## Crystals of space group C2/m, computed density of states near the Fermi level, density and volume per atom

The table lists the density of states near the Fermi level, density and volume per atom of 6 crystals of space group C2/m, calculated with PBEsol in CP2K 2026.2.

| crystal | DOS within 0.2 eV of the Fermi level (states/eV per atom) | density (g/cm³) | volume per atom (Å³) |
|---|---|---|---|
| VCr2Te4 | 0.5 | 6.64 | 23.78 |
| MgAlMo4 | 0.8 | 7.49 | 16.08 |
| In2Ni3Bi2 | 0.5 | 10.16 | 19.24 |
| Nb4ZnPt | 0.8 | 10.44 | 16.75 |
| RhRu5 | 1.0 | 12.50 | 13.46 |
| CdPd2Pt | 0.9 | 13.71 | 15.76 |

For VCr2Te4 the volume per atom is 23.78 Å³, the largest volume per atom listed. For RhRu5 it is 13.46 Å³, the smallest volume per atom listed. A larger volume per atom mostly goes with a lower density of states near the Fermi level in this table.